Below are the mean nearest-neighbour distance and work function for 8 films with (100) faces. I obtained every value from PBEsol calculations run in VASP.

<table>
<tr><th>crystal</th><th>crystal structure</th><th>film</th><th>mean nearest-neighbour distance (Å)</th><th>work function (eV)</th></tr>
<tr><td>ZrNiSi2(100)</td><td>Pmn2_1</td><td>3.8 Å</td><td>2.4028</td><td>4.418</td></tr>
<tr><td>BaNi2AsP(100)</td><td>I4mm</td><td>4.0 Å</td><td>2.3536</td><td>4.502</td></tr>
<tr><td>Ca2Au2Pb(100)</td><td>P4/mbm</td><td>4.0 Å</td><td>2.9426</td><td>3.373</td></tr>
<tr><td>In2Te5(100)</td><td>I4/m</td><td>4.0 Å</td><td>2.8234</td><td>5.565</td></tr>
<tr><td>Co2C(100)</td><td>Pnnm</td><td>4.3 Å</td><td>1.8441</td><td>4.862</td></tr>
<tr><td>Tl2NiSnTe4(100)</td><td>I-42m</td><td>8.4 Å</td><td>2.7419</td><td>4.743</td></tr>
<tr><td>PtGe2(100)</td><td>Pnnm</td><td>5.8 Å</td><td>2.4258</td><td>4.595</td></tr>
<tr><td>Pt2SiGe(100)</td><td>Pmma</td><td>7.3 Å</td><td>2.4555</td><td>4.949</td></tr>
</table>

Of the crystals in the table, Ca2Au2Pb(100) has the largest mean nearest-neighbour distance (2.9426 Å) and Co2C(100) the smallest mean nearest-neighbour distance (1.8441 Å). As far as these results go, there is no clear link between mean nearest-neighbour distance and work function.